For 7 crystals of space group P2_1/m that contain fluorine I computed the lattice parameter b and lattice parameter c using PET-MAD-S 1.6 as implemented in UPET. The values are collected below. Unlike the other columns, the mean atomic mass needs no calculation, since the formula fixes it.

```
crystal       b (Å)  mean atomic mass (u)   c (Å)
BaSrZn2N2F2    3.74                 52.72  8.6889
NaMoO3F        3.68                 30.99  7.2341
Ba2BrClF2      4.46                 71.34  8.9234
Ba2HI2F        4.70                 91.41  9.4038
Ba2IBrF2       4.59                 86.58  9.2133
CaPbF4         3.80                 53.88  7.2775
Ba2Cd2BiAsF2   4.54                102.67  9.7315
```

The largest lattice parameter c here belongs to Ba2Cd2BiAsF2, at 9.7315 Å. At the other end is NaMoO3F, with 7.2341 Å. Crystals with a higher mean atomic mass mostly have a larger lattice parameter c as well, though not without exceptions. Compare CaPbF4 with BaSrZn2N2F2: the first has the higher mean atomic mass (53.88 u against 52.72 u) and still the smaller lattice parameter c (7.2775 Å against 8.6889 Å).